**Table of calculated densities of states near the Fermi level: crystals of space group P3m1**

Listed below are the densities of states near the Fermi level of 8 crystals of space group P3m1, as calculated with TPSS in VASP 6.6.1. The geometries used here had been obtained beforehand by relaxation with PBEsol. The column of mean atomic masses is given by the formula of each crystal rather than by the calculations.

| crystal | DOS within 0.2 eV of the Fermi level (states/eV per atom) | mean atomic mass (u) |
|---|---|---|
| TaNb3N4 | 0.27 | 64.5 |
| Ge5Sn2C | 0.28 | 76.6 |
| Pd3Pt2Si3Ge2 | 0.38 | 93.9 |
| CuSbSe2 | 0.51 | 85.8 |
| TaSi2SnC2 | 0.52 | 63.3 |
| TiPb2C3 | 0.57 | 83.0 |
| TiTaCN | 0.75 | 63.7 |
| Co2Ni2GePb | 0.90 | 85.8 |

A clear correlation between mean atomic mass and density of states near the Fermi level is not found in the present data.